Work function and density of states near the Fermi level for a set of films with (010) faces

Here we consider 8 films with (010) faces and report their work function and density of states near the Fermi level, which were calculated at the r2SCAN level with the unnamed code.

```
crystal         crystal structure    film  work function (eV)  DOS within 0.2 eV of the Fermi level (states/eV per atom)
Ta2WCN2(010)                 Amm2  13.2 Å                 4.3                                                      0.316
GaNiPdAs(010)              Pmn2_1  11.3 Å                 4.9                                                      0.460
ZrHf2TiN4(010)               C2/m   6.3 Å                 3.2                                                      0.497
TiVSi4(010)                  Amm2   8.7 Å                 4.5                                                      0.525
Nb2Mo3(010)                  C2/m  13.5 Å                 4.5                                                      0.714
W3Mo2(010)                   Fmmm   4.5 Å                 4.6                                                      0.861
TaNb2N3(010)                 Amm2   4.4 Å                 4.0                                                      0.889
CoNiGe2(010)               Pmn2_1   5.3 Å                 4.7                                                      0.908
```

In terms of density of states near the Fermi level, the table spans from Ta2WCN2(010), at 0.316 states/eV per atom, up to CoNiGe2(010), at 0.908 states/eV per atom. The work function does not follow the density of states near the Fermi level in any recognizable way across these crystals.